The change in volume per atom and distance to the site's neighbours in this table rest on calculations with MACE-MPA-0 in MACE and cover 20 point defects in crystals that contain tin.

```
crystal	crystal structure	defect	change in volume (%)	mean distance to neighbours (Å)
Ca3SnO	Pm-3m	25% Bi	0.87	3.50
CeAuSn	P6_3mc	25% La	1.37	3.48
Sn4Te3Se	C2/m	6.25% Al	1.37	2.99
CuAg2Sn	Pmm2	6.25% Au	0.44	2.94
ScAuSn	half-Heusler	Hf-doped, cell of 24 atoms	-0.47	2.79
WSn3S8	R-3m	8.33% In	-0.13	2.66
Ni3Cu3Sn2	P-6m2	16.7% Co	-1.25	2.66
SiGe4Sn3	P3m1	25% Sb	6.04	2.65
SiGe2Sn	P3m1	Sb-doped, +2% biaxial strain in the (0001) plane, cell of 36 atoms	-0.13	2.64
SiGe6Sn5	P3m1	5.56% As	0.22	2.59
Si2GeSn	P3m1	11.1% Mg	-0.55	2.56
Si7Sn	P-4m2	14.3% Ga	3.26	2.46
Ge2Sn3C	P3m1	Al-doped, cell of 24 atoms	-1.96	2.45
Si4GeSn	P3m1	P-doped, cell of 24 atoms	-0.95	2.40
Hf2SnC	P6_3/mmc	B-doped, cell of 32 atoms	0.77	2.33
Sn3N4	Fd-3m	12.5% O	1.95	2.27
Si3SnC4	P-43m	Bi-doped, cell of 64 atoms	0.81	2.20
WGe2SnO8	Cmm2	B-doped, cell of 24 atoms	1.21	2.06
SnSiO4	Cmmm	12.5% N	1.05	2.03
Si2Ge2SnC	P3m1	Ga-doped, cell of 36 atoms	-2.12	1.93
```

In these crystals, the change in volume per atom does not follow the distance to the site's neighbours in any clear way. The table places SiGe4Sn3 with 25% Sb at the top in change in volume per atom with 6.04 % and Ga-doped Si2Ge2SnC at the bottom with -2.12 %.